## Calculated mean nearest-neighbour distance, electron affinity and band gap of films that contain aluminium

For 8 films that contain aluminium, the mean nearest-neighbour distance, electron affinity and band gap were calculated in the unnamed plane-wave code at the PBE level and are listed below.

\begin{tabular}{lrrrrr}
\hline
crystal & crystal structure & film & mean nearest-neighbour distance (Å) & electron affinity (eV) & band gap (eV) \\
\hline
Al3Ga3Sb2As4(010) & Cm & 12.5 Å & 2.5125 & 4.05 & 0.65 \\
Al2Ga3Sb5(11-20) & – & 9 Å, Sb at the surface & 2.6793 & 3.94 & 0.72 \\
Al2CS(11-20) & R3m & 10.4 Å & 2.0158 & 3.81 & 0.95 \\
AlGa2P3(010) & – & 12 Å, P at the surface & 2.3607 & 4.31 & 1.20 \\
Al5InN6(10-10) & P31m & 4.8 Å & 1.8517 & 3.92 & 1.67 \\
Al3AsN2(100) & Imm2 & 6.6 Å & 1.9466 & 3.52 & 1.78 \\
Al2BN3(100) & Cmc2\_1 & 13.4 Å & 1.6946 & 2.05 & 2.87 \\
Al2O3(100) & Pbcn & 10.6 Å & 1.8485 & 2.15 & 3.94 \\
\hline
\end{tabular}

Electron affinity ranges from 2.05 eV for Al2BN3(100) up to 4.31 eV for AlGa2P3(010). Crystals with a larger mean nearest-neighbour distance mostly have a larger electron affinity as well, though not in every case.

Against the tendency, Al2Ga3Sb5(11-20) shows a larger mean nearest-neighbour distance than AlGa2P3(010) (2.6793 Å vs. 2.3607 Å), while its electron affinity is smaller (3.94 eV vs. 4.31 eV). Averaged over the 3 crystals that contain gallium, the electron affinity is 4.10 eV, against 3.09 eV for the rest.